Table of volume per atom and density for crystals of space group P4/mmm that contain sulfur

Below are calculated values of the volume per atom and density for 8 crystals of space group P4/mmm that contain sulfur. The method is optB88-vdW, and the program is SIESTA 5.4.2. The column with the mean atomic mass is not a computed result. It is derived from the formula.

\begin{tabular}{lrrr}
\hline
crystal & mean atomic mass (u) & volume per atom (Å³) & density (g/cm³) \\
\hline
Hg4As2S & 140.6 & 24.5 & 9.5 \\
Zr2SN & 57.1 & 15.2 & 6.2 \\
Cu4As2S & 62.3 & 17.5 & 5.9 \\
Zn4As2S & 63.3 & 20.0 & 5.3 \\
Ba2TeS & 108.6 & 38.6 & 4.7 \\
Mg4As2S & 39.9 & 22.5 & 2.9 \\
Li5AgSO2 & 23.0 & 13.6 & 2.8 \\
Li4SO & 12.6 & 12.1 & 1.7 \\
\hline
\end{tabular}

Most crystals with a larger volume per atom also have a higher mean atomic mass. The rule is not strict. The tendency fails for Mg4As2S and Cu4As2S. Of the two, Mg4As2S has the larger volume per atom, with 22.5 Å³ against 17.5 Å³. But the mean atomic mass of Mg4As2S is lower: 39.9 u against 62.3 u.